The ionisation energy, minimum direct gap and surface energy below are computed values. We got them with PBEsol in GPAW, for 8 films with (10-10) faces.

<table>
<tr><th>crystal</th><th>crystal structure</th><th>film</th><th>ionisation energy (eV)</th><th>minimum direct gap (eV)</th><th>surface energy (J/m²)</th></tr>
<tr><td>ScAl2InO6(10-10)</td><td>P-3m1</td><td>8.4 Å</td><td>5.91</td><td>2.061</td><td>1.16</td></tr>
<tr><td>BP(10-10)</td><td>wurtzite</td><td>11.0 Å</td><td>5.00</td><td>1.400</td><td>1.68</td></tr>
<tr><td>CdPbS2(10-10)</td><td>R-3m</td><td>6.9 Å</td><td>5.50</td><td>1.312</td><td>0.51</td></tr>
<tr><td>CuCl(10-10)</td><td>wurtzite</td><td>12.9 Å</td><td>5.37</td><td>1.120</td><td>-0.10</td></tr>
<tr><td>Sc5AlN6(10-10)</td><td>P31m</td><td>5.4 Å</td><td>3.07</td><td>0.979</td><td>1.56</td></tr>
<tr><td>Pb6SeS5(10-10)</td><td>P-3m1</td><td>3.6 Å</td><td>4.57</td><td>0.948</td><td>0.48</td></tr>
<tr><td>InAs(10-10)</td><td>wurtzite</td><td>7.5 Å</td><td>4.93</td><td>0.808</td><td>0.46</td></tr>
<tr><td>AlIn5N6(10-10)</td><td>P31m</td><td>15.6 Å</td><td>5.40</td><td>0.519</td><td>1.50</td></tr>
</table>

Sort by the surface energy and look at the minimum direct gap. It jumps around. No clear relation. Mean surface energy: 1.41 J/m² for the 3 crystals that contain aluminium, 0.61 J/m² for the others.